Calculated density of states near the Fermi level and work function across films that contain phosphorus

We calculated the density of states near the Fermi level and work function of 19 films that contain phosphorus. The method was r2SCAN, and the program was the unnamed code. The results fill the table below. Before these calculations, the structures had been relaxed with PBEsol.

| crystal | crystal structure | film | DOS within 0.2 eV of the Fermi level (states/eV per atom) | work function (eV) |
|---|---|---|---|---|
| AlB2PN2(100) | Imm2 | 6.4 Å | 0.08 | 4.24 |
| AlB2AsP2(11-20) | P3m1 | 10.0 Å | 0.11 | 4.62 |
| ScP(11-20) | P6_3/mmc | 9.2 Å | 0.19 | 4.25 |
| Ni5P8Se2(001) | – | 14 Å, Se at the surface | 0.33 | 4.85 |
| Ni5P8S2(001) | – | 14 Å, S at the surface | 0.35 | 5.11 |
| NiBiP(100) | Pca2_1 | 12.0 Å | 0.36 | 4.24 |
| MgNi2P(100) | Pnma | 16.0 Å | 0.37 | 3.43 |
| Mn4P3Te(100) | – | 10 Å, Te at the surface | 0.38 | 4.35 |
| NaMnP(100) | P4/nmm | 5.6 Å | 0.43 | 2.86 |
| LaIrP(110) | I4_1md | 7.3 Å | 0.44 | 3.39 |
| Nb10Bi6As9P5(010) | – | 8 Å, Bi at the surface | 0.46 | 4.25 |
| Ge2As3P5(11-20) | – | 9 Å, Ge at the surface | 0.52 | 4.89 |
| BaMn2P2(101) | I4/mmm | 3.6 Å | 0.57 | 3.69 |
| ScMnNi2P2(010) | Pmc2_1 | 6.9 Å | 0.58 | 3.04 |
| Mo3P2C(10-10) | R32 | 6.2 Å | 0.59 | 4.37 |
| Ni2AsP(11-20) | P-6m2 | 5.2 Å | 0.61 | 5.04 |
| TaWMoP3(010) | Amm2 | 6.5 Å | 0.65 | 4.48 |
| LuNi4P2(001) | P4_2/mnm | 7.1 Å | 0.82 | 4.44 |
| ZrVP(001) | Pnma | 3.9 Å | 0.93 | 3.86 |

In this set, the work function does not track the density of states near the Fermi level. The two seem unrelated. Compare ScMnNi2P2(010) and Mo3P2C(10-10). Their density of states near the Fermi level barely differs: 0.58 states/eV per atom against 0.59 states/eV per atom. Their work function does: 3.04 eV against 4.37 eV. The density of states near the Fermi level ranges from 0.08 states/eV per atom for AlB2PN2(100) up to 0.93 states/eV per atom for ZrVP(001).